We calculate maximum shift of a host atom, outward shift of the neighbours and defect formation energy for 10 point defects in crystals that contain tungsten with PET-MAD-S 1.6, using UPET 0.3.1, and list them below.

| crystal | crystal structure | defect | max. shift of a host atom (Å) | mean outward shift of neighbours (Å) | defect formation energy (eV) |
|---|---|---|---|---|---|
| TaW | CsCl type | W vacancy, cell of 31 atoms | 0.050 | -0.05 | 2.6 |
| WSi2 | P6_222 | W vacancy, cell of 26 atoms | 0.086 | -0.04 | 2.1 |
| WB2 | P6_3/mmc | W vacancy, cell of 47 atoms | 0.086 | -0.04 | 0.8 |
| Ti3W3Sb2 | R32 | Ti-on-Sb antisite, cell of 32 atoms | 0.050 | -0.03 | 0.4 |
| WMoS4 | – | W-on-Mo antisite, sheet, cell of 36 atoms | 0.006 | 0.00 | 0.2 |
| NbW3 | P4/mmm | Nb-on-W antisite (next to 8 W), cell of 32 atoms | 0.020 | 0.02 | 0.0 |
| WMo3N4 | P-6m2 | Mo-on-W antisite, cell of 32 atoms | 0.069 | 0.01 | -0.3 |
| WSiGe | Amm2 | Si-on-Ge antisite (next to 2 Ge, 3 Si and 5 W), cell of 24 atoms | 0.028 | -0.02 | -0.6 |
| ZrWC | P3m1 | Zr-on-W antisite, cell of 27 atoms | 0.076 | 0.07 | -0.7 |
| WN | WC type | W vacancy, cell of 35 atoms | 0.124 | 0.08 | -3.3 |

As a rule, where the outward shift of the neighbours is larger, the defect formation energy is lower. Not every pair follows the rule. The outward shift of the neighbours of the Nb-on-W antisite in NbW3 is larger than that of the Si-on-Ge antisite in WSiGe, 0.02 Å against -0.02 Å, yet its defect formation energy, 0.0 eV, is higher than that of the Si-on-Ge antisite in WSiGe, -0.6 eV. The outward shift of the neighbours ranges from -0.05 Å for the W vacancy in TaW to 0.08 Å for the W vacancy in WN.

The defects are neutral. Their energies refer to atoms exchanged with the pure elements.